We calculate the formation energy, volume per atom and density of 9 crystals of space group F-43m that contain sulfur with PBE, running VASP 6.6.1, and collect the results in this table. Unlike the other columns, the mean atomic mass follows from the formula rather than from the calculations.

| crystal | mean atomic mass (u) | formation energy (eV/atom) | volume per atom (Å³) | density (g/cm³) |
|---|---|---|---|---|
| Mg2SeS | 40 | −1.3265 | 24.9 | 2.66 |
| LiAl5S8 | 28 | −1.1199 | 18.2 | 2.60 |
| LiCr4AlS8 | 36 | −0.8729 | 18.1 | 3.27 |
| HgSO4 | 49 | −0.8628 | 25.6 | 3.20 |
| SrTiSnPbS6 | 65 | −0.7446 | 23.6 | 4.61 |
| Cr4AlAuS8 | 49 | −0.7032 | 18.3 | 4.45 |
| VCr4CuS8 | 41 | −0.6744 | 17.7 | 3.89 |
| ZnIn4HgS8 | 70 | −0.5222 | 23.2 | 5.03 |
| ReTeS | 115 | −0.3668 | 22.0 | 8.70 |

Crystals with a higher formation energy mostly have a higher density as well. VCr4CuS8 and SrTiSnPbS6 run against this tendency: VCr4CuS8 has the higher formation energy (−0.6744 eV/atom against −0.7446 eV/atom), yet its density is lower (3.89 g/cm³ against 4.61 g/cm³).